## Results for crystals of space group I-42d: minimum direct gaps

For 10 crystals of space group I-42d, I calculated the minimum direct gaps with GLLB-SC in GPAW 26.7.0, and the results are in the table below. Relaxation of the structures was done earlier, with PBEsol. The mean atomic mass in the table is not a calculated result. It follows directly from the formula.

```
crystal  mean atomic mass (u)  minimum direct gap (eV)
InAlSb2                  96.3                     1.30
LiInTe2                  94.2                     2.62
MgSiSb2                  74.0                     1.63
AlAgSe2                  73.2                     2.49
MgSnN2                   42.8                     2.44
AlCuS2                   38.7                     3.86
CuBS2                    34.6                     3.05
MgSiN2                   20.1                     6.62
SiO2                     20.0                    10.20
B2PN                     16.7                     3.59
```

Crystals with a higher mean atomic mass mostly have a smaller minimum direct gap, though not in every case. Against this, LiInTe2 has a higher mean atomic mass than MgSnN2 (94.2 u against 42.8 u), while its minimum direct gap is larger: 2.62 eV against 2.44 eV. With 20.1 u for MgSiN2 and 20.0 u for SiO2, the mean atomic mass is close, but the minimum direct gap comes out at 6.62 eV and 10.20 eV respectively.